The table lists the elastic constant C11, Young's modulus, elastic constant C12 and mean nearest-neighbour distance of 7 crystals of space group I-4, calculated with SevenNet-l3i5 in SevenNet 0.13.0.

| crystal | C11 (GPa) | Young's modulus (GPa) | C12 (GPa) | mean nearest-neighbour distance (Å) |
|---|---|---|---|---|
| Si4GeC5 | 333.1 | 311.42 | 109 | 1.9070 |
| ZrSi4C5 | 285.0 | 230.01 | 127 | 1.9160 |
| Mg4ScNbO8 | 105.3 | 78.08 | 72 | 1.9209 |
| Si4SnC5 | 321.5 | 303.64 | 105 | 1.9262 |
| Si4PbC5 | 301.3 | 276.55 | 104 | 1.9299 |
| Zn2SiGeP4 | 101.8 | 86.31 | 58 | 2.3030 |
| MgZnSiGeP4 | 97.0 | 76.66 | 57 | 2.3238 |

The highest elastic constant C12 in the table belongs to ZrSi4C5, at 127 GPa. The lowest elastic constant C12 belongs to MgZnSiGeP4, at 57 GPa. As a rule, though with exceptions, the crystals with a higher elastic constant C12 have a smaller mean nearest-neighbour distance. The tendency does not hold for ZrSi4C5 and Si4GeC5. Although ZrSi4C5 has the higher elastic constant C12, 127 GPa compared with 109 GPa, its mean nearest-neighbour distance of 1.9160 Å is larger than the 1.9070 Å of Si4GeC5.